Data brief: defect formation energy and gap between filled and empty levels of point defects in crystals that contain aluminium

Using Quantum ESPRESSO 7.5, PBE calculations were carried out for 13 point defects in crystals that contain aluminium. The table holds their calculated defect formation energy and gap between filled and empty levels.

```json
[
  {"crystal": "AlInAs2", "crystal structure": "P-4m2", "defect": "As interstitial, cell of 33 atoms", "defect formation energy (eV)": 2.663, "gap between filled and empty levels (eV)": 0.00},
  {"crystal": "Al2GaIn3N6", "crystal structure": "P3m1", "defect": "N vacancy (next to 4 Al), cell of 35 atoms", "defect formation energy (eV)": 4.389, "gap between filled and empty levels (eV)": 0.00},
  {"crystal": "Al2GaInO6", "crystal structure": "R3", "defect": "Al interstitial, cell of 41 atoms", "defect formation energy (eV)": 3.293, "gap between filled and empty levels (eV)": 0.00},
  {"crystal": "GaAlN2", "crystal structure": "Cm", "defect": "Cu interstitial, cell of 37 atoms", "defect formation energy (eV)": 6.321, "gap between filled and empty levels (eV)": 0.00},
  {"crystal": "Al6GaAs6P", "crystal structure": "Imm2", "defect": "Ga interstitial, cell of 29 atoms", "defect formation energy (eV)": 2.636, "gap between filled and empty levels (eV)": 0.00},
  {"crystal": "Al2In4Sb3As3", "crystal structure": "Cm", "defect": "As vacancy (site 2 of 3), cell of 23 atoms", "defect formation energy (eV)": 2.363, "gap between filled and empty levels (eV)": 0.00},
  {"crystal": "AlGa5P6", "crystal structure": "P3m1", "defect": "P-on-Ga antisite (site 2 of 5), cell of 36 atoms", "defect formation energy (eV)": 2.595, "gap between filled and empty levels (eV)": 0.25},
  {"crystal": "Al3SbAs2", "crystal structure": "Imm2", "defect": "Sb-on-Al antisite (next to 3 As and 1 Sb), cell of 30 atoms", "defect formation energy (eV)": 2.071, "gap between filled and empty levels (eV)": 0.40},
  {"crystal": "KAlMo2O8", "crystal structure": "P-3m1", "defect": "Mo interstitial, cell of 37 atoms", "defect formation energy (eV)": 4.592, "gap between filled and empty levels (eV)": 0.46},
  {"crystal": "Al2GaIn2P5", "crystal structure": "Cm", "defect": "In-on-Al antisite (site 1 of 2), cell of 30 atoms", "defect formation energy (eV)": 0.817, "gap between filled and empty levels (eV)": 1.40},
  {"crystal": "AlGaIn2O6", "crystal structure": "R3", "defect": "In-on-Ga antisite, cell of 40 atoms", "defect formation energy (eV)": 0.602, "gap between filled and empty levels (eV)": 1.89},
  {"crystal": "AlGa2InO6", "crystal structure": "Cm", "defect": "O vacancy (next to 1 Ga), cell of 29 atoms", "defect formation energy (eV)": 3.584, "gap between filled and empty levels (eV)": 2.17},
  {"crystal": "MgZnAl4O8", "crystal structure": "F-43m", "defect": "O interstitial, cell of 29 atoms", "defect formation energy (eV)": 2.670, "gap between filled and empty levels (eV)": 3.80}
]
```

The gap between filled and empty levels and the defect formation energy showed no evident connection across these crystals. Across the table, the defect formation energy ranged from 0.602 eV for the In-on-Ga antisite in AlGaIn2O6 to 6.321 eV for the Cu interstitial in GaAlN2. Each defect was neutral. Its energy was referenced to the pure elements, with which atoms were exchanged.